## Table of volume per atom and c-axis Drude plasma energy for crystals of two elements

Values of volume per atom and c-axis Drude plasma energy for 8 crystals of two elements. They were calculated in Quantum ESPRESSO with PBE.

| crystal | volume per atom (Å³) | c-axis Drude plasma energy (eV) |
|---|---|---|
| MoN (WC type) | 10.161 | 8.37 |
| RhRu (P4/nmm) | 13.934 | 7.75 |
| NiBi (NiAs type) | 19.863 | 5.61 |
| ScCu2 (I4/mmm) | 15.163 | 4.18 |
| ScAg2 (I4/mmm) | 19.013 | 4.15 |
| VNi3 (I4/mmm) | 11.212 | 3.67 |
| CaLa (P4/mmm) | 39.363 | 3.19 |
| Ca2N (R-3m) | 24.061 | 0.92 |

The largest volume per atom is that of CaLa, at 39.363 Å³. The smallest volume per atom is that of MoN, at 10.161 Å³. The c-axis Drude plasma energy mostly runs against the volume per atom. A larger volume per atom tends to mean a lower c-axis Drude plasma energy. NiBi goes against this: its volume per atom is larger than that of VNi3 (19.863 Å³ against 11.212 Å³), yet its c-axis Drude plasma energy is higher (5.61 eV against 3.67 eV).